Crystals of three elements: calculated maximum atomic spin moment and Fermi velocity

This memo covers 6 crystals of three elements. Their maximum atomic spin moment and Fermi velocity come from r2SCAN calculations run in VASP 6.6.1 and are given in the table that follows. The structures used here were first relaxed with rev-vdW-DF2. The tabulated values were then calculated on those fixed structures. The mean atomic mass follows from the formula, so it does not depend on the method used.

| crystal | structure | max. spin moment of an atom (μB) | mean Fermi velocity (×10⁵ m/s) | mean atomic mass (u) |
|---|---|---|---|---|
| Cr2TeSe | P4mm | 0.39 | 3.09 | 78 |
| Mn2TeSe | P4mm | 2.52 | 2.90 | 79 |
| Fe2TeSe | P4mm | 2.53 | 3.54 | 80 |
| MnFeSe2 | P-4m2 | 2.69 | 3.98 | 67 |
| MnSnN2 | P3m1 | 2.98 | 4.70 | 50 |
| Mn2PI | P3m1 | 4.34 | 1.83 | 67 |

Sorting by mean atomic mass and by maximum atomic spin moment gives broadly opposite orders, since crystals with a higher mean atomic mass tend to have a smaller maximum atomic spin moment. Fe2TeSe and Cr2TeSe go against this tendency. The mean atomic mass of Fe2TeSe (80 u) is higher than that of Cr2TeSe (78 u), yet its maximum atomic spin moment (2.53 μB) is larger than the maximum atomic spin moment of Cr2TeSe (0.39 μB). Cr2TeSe and Mn2TeSe have nearly the same mean atomic mass (78 u and 79 u), but clearly different maximum atomic spin moment: 0.39 μB against 2.52 μB.